This file covers 14 crystals with the wurtzite structure. Their Poisson's ratio and lattice parameter c are results of calculations with SevenNet-l3i5 in SevenNet, not measured values.

<table>
<tr><th>crystal</th><th>Poisson's ratio</th><th>c (Å)</th></tr>
<tr><td>ZnTe</td><td>0.3161</td><td>7.178</td></tr>
<tr><td>AlN</td><td>0.2567</td><td>5.012</td></tr>
<tr><td>CuI</td><td>0.3501</td><td>7.040</td></tr>
<tr><td>InN</td><td>0.3238</td><td>5.788</td></tr>
<tr><td>SiSn</td><td>0.2752</td><td>7.051</td></tr>
<tr><td>SiGe</td><td>0.2730</td><td>6.485</td></tr>
<tr><td>InAs</td><td>0.3122</td><td>7.125</td></tr>
<tr><td>AlP</td><td>0.2939</td><td>6.372</td></tr>
<tr><td>TaAs</td><td>0.4031</td><td>8.524</td></tr>
<tr><td>CdTe</td><td>0.3609</td><td>7.666</td></tr>
<tr><td>MgTe</td><td>0.3451</td><td>7.484</td></tr>
<tr><td>BN</td><td>0.2059</td><td>4.222</td></tr>
<tr><td>CuBr</td><td>0.4013</td><td>6.606</td></tr>
<tr><td>GeSn</td><td>0.3648</td><td>7.109</td></tr>
</table>

Within the table, the Poisson's ratio is highest for TaAs, at 0.4031, and lowest for BN, at 0.2059. Across the table, the Poisson's ratio mostly rises with the lattice parameter c, though not in every case. The tendency does not hold for ZnTe and CuBr. Although the lattice parameter c of ZnTe is larger (7.178 Å compared with 6.606 Å), its Poisson's ratio, 0.3161, is lower than that of CuBr, 0.4013. A similar lattice parameter c does not imply a similar Poisson's ratio: SiGe (6.485 Å, 0.2730) and CuBr (6.606 Å, 0.4013) are an example. For the 3 crystals that contain nitrogen, the Poisson's ratio averages 0.2621. The other crystals average 0.3360.